Shear modulus, minimum optical phonon frequency and elastic constant C12 for a set of crystals of four elements

The table below lists the shear modulus, minimum optical phonon frequency and elastic constant C12 of 12 crystals of four elements, calculated with PET-MAD-S 1.6 in UPET 0.3.1.

| crystal | shear modulus (GPa) | min. optical phonon at Γ (cm⁻¹) | C12 (GPa) |
|---|---|---|---|
| Ti3Al2WC2 (P3m1) | 117 | 87 | 58.56 |
| Na2Be2SbAs (P-6m2) | 29 | 56 | 33.10 |
| Li2VSbO6 (R-3) | 106 | 150 | 61.88 |
| Hf3Al2WC2 (P3m1) | 116 | 58 | 62.97 |
| Cu2HgPbTe4 (I-42m) | 11 | 37 | 38.08 |
| VW3CN3 (P3m1) | 163 | 76 | 180.58 |
| MgZn2SeS2 (I-4m2) | 28 | 77 | 29.73 |
| HfMoSiC (R3m) | 92 | 151 | 117.26 |
| GaIn5SbAs5 (P3m1) | 26 | 27 | 38.98 |
| Al3Ga2Sb2As3 (R3m) | 35 | 40 | 36.51 |
| K2ZnSiSe4 (I-4) | 12 | 47 | 22.62 |
| LuYZnOs (F-43m) | 36 | 97 | 79.54 |

The highest shear modulus in the table belongs to VW3CN3, at 163 GPa, while the lowest is that of Cu2HgPbTe4, at 11 GPa. On the whole, the elastic constant C12 is higher where the shear modulus is higher. The tendency does not hold for Ti3Al2WC2 and HfMoSiC. The shear modulus is 117 GPa for Ti3Al2WC2 and 92 GPa for HfMoSiC, but the elastic constant C12 of Ti3Al2WC2, 58.56 GPa, is lower than the 117.26 GPa of HfMoSiC.